## Crystals of space group C2/m: volume per atom and Debye temperature

The following values of volume per atom and Debye temperature were calculated for 10 crystals of space group C2/m with PET-OMAD-S, using UPET.

```
crystal        volume per atom (Å³)  elastic Debye temperature (K)
Cd3SnTe2Se2                    25.5                          207.7
TiSn3Te2Se2S4                  25.1                          207.7
Li4AlAgSn2                     19.0                          248.1
Ta10NbV                        17.3                          172.1
TiNbAl6                        15.6                          610.3
YScIn2N4                       12.6                          515.4
Sc4GaInN6                      11.1                          690.0
Zr3Ti2VC6                      11.1                          762.6
Sc4AlInN6                      10.9                          751.0
HfTi2MoC4                      10.5                          655.9
```

The volume per atom is mostly smaller where the Debye temperature is higher, though not in every case. Zr3Ti2VC6 and HfTi2MoC4 run against this tendency: Zr3Ti2VC6 has the higher Debye temperature (762.6 K against 655.9 K), yet its volume per atom is larger (11.1 Å³ against 10.5 Å³). Averaged over the 3 crystals that contain tin, the volume per atom is 23.2 Å³, against 12.7 Å³ for the rest. The largest volume per atom in the table belongs to Cd3SnTe2Se2, at 25.5 Å³. The smallest volume per atom belongs to HfTi2MoC4, at 10.5 Å³.